Films with (010) faces: electron affinity and band gap

The values below are calculated with WC in SIESTA and cover the electron affinity and band gap of 10 films with (010) faces.

<table>
<tr><th>crystal</th><th>crystal structure</th><th>film</th><th>electron affinity (eV)</th><th>band gap (eV)</th></tr>
<tr><td>Al3As2P(010)</td><td>Imm2</td><td>6.0 Å</td><td>5.01</td><td>0.421</td></tr>
<tr><td>ZnCu2GeSe2S2(010)</td><td>Pmn2_1</td><td>13.2 Å</td><td>4.44</td><td>0.658</td></tr>
<tr><td>LiAg2Br3(010)</td><td>Cmmm</td><td>8.4 Å</td><td>3.90</td><td>1.128</td></tr>
<tr><td>Cd4PbS5(010)</td><td>C2/m</td><td>3.9 Å</td><td>3.53</td><td>1.859</td></tr>
<tr><td>La3B3Se2O7(010)</td><td>–</td><td>8 Å, Se at the surface</td><td>3.31</td><td>1.644</td></tr>
<tr><td>La3B3S2O7(010)</td><td>–</td><td>8 Å, S at the surface</td><td>3.03</td><td>2.025</td></tr>
<tr><td>PbCO3(010)</td><td>Pnma</td><td>5.2 Å</td><td>2.71</td><td>3.710</td></tr>
<tr><td>LaBO3(010)</td><td>–</td><td>8 Å, O at the surface</td><td>2.36</td><td>3.801</td></tr>
<tr><td>YScO3(010)</td><td>P2_1/m</td><td>3.7 Å</td><td>1.31</td><td>3.686</td></tr>
<tr><td>KNa2Cl3(010)</td><td>Immm</td><td>14.8 Å</td><td>1.02</td><td>5.148</td></tr>
</table>

The band gap ranges from 0.421 eV for Al3As2P(010) to 5.148 eV for KNa2Cl3(010). In most cases, the crystal with the larger electron affinity has the smaller band gap. Compared with La3B3Se2O7(010), Cd4PbS5(010) has a larger electron affinity (3.53 eV against 3.31 eV) but a larger band gap (1.859 eV against 1.644 eV), contrary to the trend.